# Crystals with the cubic Laves structure: lattice parameter a and formation energy

We consider 17 crystals with the cubic Laves structure. Their lattice parameter a and formation energy, given in the table, are results of PBE calculations carried out in Quantum ESPRESSO 7.5.

| crystal | a (Å) | formation energy (eV/atom) |
|---|---|---|
| YPt2 | 7.6890 | -1.09 |
| LaIr2 | 7.7418 | -0.69 |
| ZrIr2 | 7.4230 | -0.68 |
| CaIr2 | 7.5773 | -0.44 |
| YNi2 | 7.1855 | -0.42 |
| NaPt2 | 7.5735 | -0.35 |
| HfCo2 | 6.8822 | -0.34 |
| ZrZn2 | 7.3844 | -0.29 |
| SrRh2 | 7.7543 | -0.24 |
| KPb2 | 9.6145 | -0.16 |
| TaCr2 | 6.9402 | -0.12 |
| TaV2 | 7.1304 | -0.11 |
| SrMg2 | 9.0981 | -0.10 |
| Au2Pb | 8.1167 | -0.08 |
| FeNi2 | 6.5555 | 0.10 |
| LaSc2 | 9.0140 | 0.27 |
| Au2P | 7.7309 | 0.62 |

In this table, the formation energy and the lattice parameter a show no clear relation to each other. The 3 crystals that contain iridium have a mean formation energy of -0.60 eV/atom, the others one of -0.17 eV/atom. The formation energy ranges from -1.09 eV/atom for YPt2 to 0.62 eV/atom for Au2P.